The table below lists the maximum shift of a host atom and outward shift of the neighbours of 8 point defects in crystals that contain sulfur, as calculated with SevenNet-l3i5+D3(BJ) in SevenNet 0.13.0.

| crystal | crystal structure | defect | max. shift of a host atom (Å) | mean outward shift of neighbours (Å) |
|---|---|---|---|---|
| ZrS2 | CdI2 type | Zr vacancy, cell of 26 atoms | 1.121 | 0.1 |
| Bi4Te3S3 | R3m | Bi vacancy (site 3 of 4), cell of 29 atoms | 0.420 | 0.3 |
| Ga3InSe3S | P3m1 | Se vacancy (site 3 of 3), cell of 31 atoms | 0.337 | 0.3 |
| Hf2TiS6 | P-3m1 | S vacancy (site 2 of 3), cell of 35 atoms | 0.254 | 0.3 |
| Mo2SeS3 | P3m1 | Se-on-Mo antisite (next to 3 S and 3 Se), cell of 24 atoms | 0.199 | 0.1 |
| WMo3S8 | Pmm2 | Mo vacancy (site 1 of 3), cell of 23 atoms | 0.058 | -0.1 |
| WS2 | P6_3/mmc | S vacancy, cell of 23 atoms | 0.043 | 0.0 |
| ZrHf2S6 | R-3 | Hf-on-Zr antisite, cell of 36 atoms | 0.025 | 0.0 |

At the upper end of the maximum shift of a host atom values stands the Zr vacancy in ZrS2, with 1.121 Å. At the lower end stands the Hf-on-Zr antisite in ZrHf2S6, with 0.025 Å. The maximum shift of a host atom and the outward shift of the neighbours tend to increase together: where the maximum shift of a host atom is larger, the outward shift of the neighbours is mostly larger too. An exception is the Zr vacancy in ZrS2 compared with the S vacancy in Hf2TiS6: its maximum shift of a host atom is larger, 1.121 Å against 0.254 Å, yet its outward shift of the neighbours, 0.1 Å, is smaller than the 0.3 Å of the S vacancy in Hf2TiS6.